For 16 crystals of space group P6_3/mmc I calculated the volume per atom and shear modulus with PET-OMat-S, running the calculations in UPET. The table lists the results.

```
crystal	volume per atom (Å³)	shear modulus (GPa)
MgI2	42.14	7.1
Na2SnPb	31.07	3.9
CaMg2	28.22	13.7
GdAgPb	25.51	29.2
GdCuSb	22.66	44.9
AlAuS2	19.89	17.7
MgSc2N	17.90	35.8
Hf2AlN	15.84	98.0
Nb2GaC	14.77	96.8
HfNb4C3	13.92	70.2
ScGa3C3	12.30	111.4
GaN	11.62	78.0
NaNbO2	11.48	88.9
Ta3Al3C5	11.29	127.6
ScWC2	11.19	156.6
TaRuN2	10.37	167.0
```

Of all the crystals here, TaRuN2 has the highest shear modulus (167.0 GPa) and Na2SnPb the lowest shear modulus (3.9 GPa). The volume per atom and the shear modulus tend to run against each other: where the volume per atom is larger, the shear modulus is mostly lower. This does not hold for Hf2AlN and GaN: Hf2AlN has the larger volume per atom of the two, 15.84 Å³ against 11.62 Å³, and still the higher shear modulus, 98.0 GPa against 78.0 GPa. I see the same kind of exception for ScGa3C3 and NaNbO2. With 12.30 Å³, ScGa3C3 has a larger volume per atom than NaNbO2 with 11.48 Å³, but its shear modulus of 111.4 GPa is higher than the 88.9 GPa of NaNbO2. The 3 crystals that contain magnesium have a mean shear modulus of 18.9 GPa, the others one of 83.9 GPa.